Crystals that contain zirconium and their calculated density, formation energy and band gap

This table gives the density, formation energy and band gap of 10 crystals that contain zirconium, as obtained from r2SCAN+rVV10 calculations carried out in the unnamed plane-wave code. The mean atomic mass is given for reference. It depends only on the formula and was not computed.

| crystal | mean atomic mass (u) | density (g/cm³) | formation energy (eV/atom) | band gap (eV) |
|---|---|---|---|---|
| ZrMo2CN2 (Imm2) | 53.86 | 8.1 | −0.720 | 0.0 |
| ZrTiCo2Bi2 (P-4m2) | 112.49 | 10.0 | −0.361 | 1.0 |
| ZrTiS4 (P2_12_12) | 44.56 | 3.6 | −1.622 | 0.7 |
| ZrMo3N4 (P-6m2) | 54.39 | 8.6 | −0.762 | 0.0 |
| ZrSi2C3 (P3m1) | 30.57 | 4.4 | 0.408 | 0.0 |
| ZrTi2Pb3O9 (Pmm2) | 63.50 | 7.9 | −2.650 | 2.4 |
| ZrVO4 (Pc) | 34.36 | 5.4 | −3.209 | 0.4 |
| ZrC (zinc blende) | 51.62 | 5.2 | −0.434 | 0.7 |
| ZrHf2TiS8 (P2/m) | 62.71 | 4.8 | −1.798 | 0.8 |
| Zr3SnPb2O9 (P-3m1) | 63.38 | 7.3 | −2.654 | 2.6 |

In most cases, a higher mean atomic mass goes together with a higher density. The trend does not hold for ZrTi2Pb3O9 and ZrMo3N4. Although ZrTi2Pb3O9 has the higher mean atomic mass of the two (63.50 u against 54.39 u), its density is lower than that of ZrMo3N4 (7.9 g/cm³ against 8.6 g/cm³). The volume per atom is 13.3 Å³ for ZrTi2Pb3O9 and 10.5 Å³ for ZrMo3N4. Since density is mean atomic mass over volume per atom, this larger volume makes ZrTi2Pb3O9 the less dense crystal even though its atoms are heavier on average.